The following table gives 9 crystals that contain nickel together with their maximum zone-centre phonon frequency without LO shift, density and formation energy, as obtained from PET-OMat-S calculations run in UPET 0.3.1.

```
crystal    structure  max. phonon at Γ, no LO shift (cm⁻¹)  density (g/cm³)  formation energy (eV/atom)
Co3Ni3Ru2      P-4m2                                235.65             9.87                       0.155
Fe3Ni3Pt         R3m                                303.04            10.53                       0.008
Ni2Cu4Pt         R3m                                278.51            11.00                      −0.004
In2Ni3Cu3       Pmm2                                239.11             9.12                      −0.039
In3Ni3Sn2         Pm                                214.02             8.08                      −0.044
AlNi2Ru      Heusler                                281.42             8.23                      −0.157
Al5CoNi          R3m                                343.45             4.25                      −0.197
GaNi2Sb       Pmn2_1                                233.84             8.32                      −0.236
Sc5NiN6        P-3m1                                622.09             4.65                      −1.516
```

As a rule, though not without exceptions, the crystals whose formation energy is higher also have a higher density. Look at Co3Ni3Ru2 and Ni2Cu4Pt to see that the rule is not strict: Co3Ni3Ru2 has a higher formation energy (0.155 eV/atom against −0.004 eV/atom), but a lower density (9.87 g/cm³ against 11.00 g/cm³).